**Crystals that contain zinc and their density, elastic constant C12 and elastic constant C33**

We calculated the density, elastic constant C12 and elastic constant C33 of 11 crystals that contain zinc with MACE-MPA-0, using MACE, and the results are listed below. Some of these crystals exist only on paper, and calculations of this kind do not show whether they can be made.

| crystal | density (g/cm³) | C12 (GPa) | C33 (GPa) |
|---|---|---|---|
| ZnHgTeS (P-4m2) | 6.278 | 21 | 67.8 |
| Ba3ZnP2Se (P4/mmm) | 4.191 | 34 | 82.3 |
| CaLa2HfZn4 (R-3m) | 6.637 | 41 | 91.7 |
| ZnBe3Te2S2 (R3m) | 4.217 | 44 | 134.6 |
| Zn2SeS (P3m1) | 4.561 | 48 | 123.7 |
| Y3Zn2Au (P4/mmm) | 7.111 | 50 | 95.0 |
| Mn2Zn3Ni (P4/mmm) | 7.729 | 52 | 127.0 |
| Zn2HgO3 (P3m1) | 7.405 | 76 | 203.4 |
| Zr6ZnSb2 (P-62m) | 7.260 | 79 | 128.6 |
| ZnCd2SnO4 (P3m1) | 6.064 | 89 | 120.2 |
| ZnSn2PbO6 (R3) | 7.688 | 114 | 209.7 |

Crystals with a higher elastic constant C33 tend to have a higher elastic constant C12 as well, though not in every case. Compare ZnBe3Te2S2 with ZnCd2SnO4: ZnBe3Te2S2 has a higher elastic constant C33 (134.6 GPa versus 120.2 GPa), and still its elastic constant C12 of 44 GPa is lower than the 89 GPa of ZnCd2SnO4. Averaged over the 3 crystals that contain oxygen, the elastic constant C12 is 93 GPa, compared with 46 GPa for the rest. Among these crystals, ZnSn2PbO6 has the highest elastic constant C12 (114 GPa) and ZnHgTeS the lowest (21 GPa).